This table reports calculated transverse speed of sound and Poisson's ratio for 13 crystals of two elements. The calculations were made with MACE-MPA-0+D3(BJ) in MACE.

```json
[
  {"crystal": "MgS (rock salt)", "transverse speed of sound (km/s)": 4.7, "Poisson's ratio": 0.22},
  {"crystal": "CaS (rock salt)", "transverse speed of sound (km/s)": 3.9, "Poisson's ratio": 0.22},
  {"crystal": "HfO2 (Pca2_1)", "transverse speed of sound (km/s)": 3.3, "Poisson's ratio": 0.28},
  {"crystal": "GaP (zinc blende)", "transverse speed of sound (km/s)": 3.1, "Poisson's ratio": 0.29},
  {"crystal": "HfO2 (rutile)", "transverse speed of sound (km/s)": 3.3, "Poisson's ratio": 0.30},
  {"crystal": "ZnSe (wurtzite)", "transverse speed of sound (km/s)": 2.2, "Poisson's ratio": 0.33},
  {"crystal": "ZnTe (wurtzite)", "transverse speed of sound (km/s)": 1.9, "Poisson's ratio": 0.33},
  {"crystal": "CdTe (P3_221)", "transverse speed of sound (km/s)": 1.6, "Poisson's ratio": 0.34},
  {"crystal": "ZnO (zinc blende)", "transverse speed of sound (km/s)": 2.7, "Poisson's ratio": 0.37},
  {"crystal": "CdTe (wurtzite)", "transverse speed of sound (km/s)": 1.3, "Poisson's ratio": 0.38},
  {"crystal": "HfO2 (I4_1/amd)", "transverse speed of sound (km/s)": 2.3, "Poisson's ratio": 0.38},
  {"crystal": "CdSe (wurtzite)", "transverse speed of sound (km/s)": 1.5, "Poisson's ratio": 0.38},
  {"crystal": "CdSe (zinc blende)", "transverse speed of sound (km/s)": 1.4, "Poisson's ratio": 0.38}
]
```

- The mean Poisson's ratio is 0.37 for the 4 crystals that contain cadmium and 0.30 for the others.
- Where one crystal has a higher Poisson's ratio than another, its transverse speed of sound is in most cases lower.
- The tendency does not hold for HfO2 (I4_1/amd) and CdTe (P3_221). The Poisson's ratio is 0.38 for HfO2 (I4_1/amd) and 0.34 for CdTe (P3_221), so it is higher for HfO2 (I4_1/amd), whereas the transverse speed of sound of HfO2 (I4_1/amd) (2.3 km/s) is higher than that of CdTe (P3_221) (1.6 km/s).
- Another case I found runs against the trend as well. For ZnO the Poisson's ratio is 0.37 and for ZnTe it is 0.33, so ZnO has the higher Poisson's ratio. Even so, the transverse speed of sound of ZnO, 2.7 km/s, is higher than that of ZnTe, 1.9 km/s.